The table below lists the volume per atom and elastic constant C33 of 15 crystals of two elements. All values were calculated with CHGNet 0.3.0 in the chgnet package.

| crystal | structure | volume per atom (Å³) | C33 (GPa) |
|---|---|---|---|
| Na3As | P6_3/mmc | 25.6 | 37.72 |
| WN | WC type | 10.4 | 521.28 |
| AlNi | CsCl type | 12.0 | 180.66 |
| TiO2 | rutile | 10.7 | 388.36 |
| ZrAu2 | I4/mmm | 19.4 | 197.55 |
| Na3P | P6_3/mmc | 23.6 | 49.40 |
| AlAs | wurtzite | 23.6 | 100.00 |
| GaSb | R-3m | 30.2 | 63.97 |
| GaN | wurtzite | 11.7 | 328.38 |
| FeNi | P4/mmm | 11.2 | 145.41 |
| WO3 | P4/nmm | 14.5 | 228.24 |
| CrB2 | P6/mmm | 7.5 | 181.84 |
| SnO2 | P4_2/mnm | 12.6 | 296.19 |
| NbAs | I4_1md | 17.9 | 163.87 |
| AlP | wurtzite | 20.9 | 99.18 |

Among the crystals in the table, WN has the highest elastic constant C33 (521.28 GPa) and Na3As has the lowest elastic constant C33 (37.72 GPa). Looking down the table, one sees that the volume per atom mostly runs opposite to the elastic constant C33: crystals with a higher elastic constant C33 usually have a smaller volume per atom. The trend does not hold for ZrAu2 and FeNi. Although ZrAu2 has the higher elastic constant C33 of the two (197.55 GPa against 145.41 GPa), its volume per atom is larger than that of FeNi (19.4 Å³ against 11.2 Å³). The 3 crystals that contain oxygen have a mean elastic constant C33 of 304.26 GPa, compared with 172.44 GPa for the remaining crystals.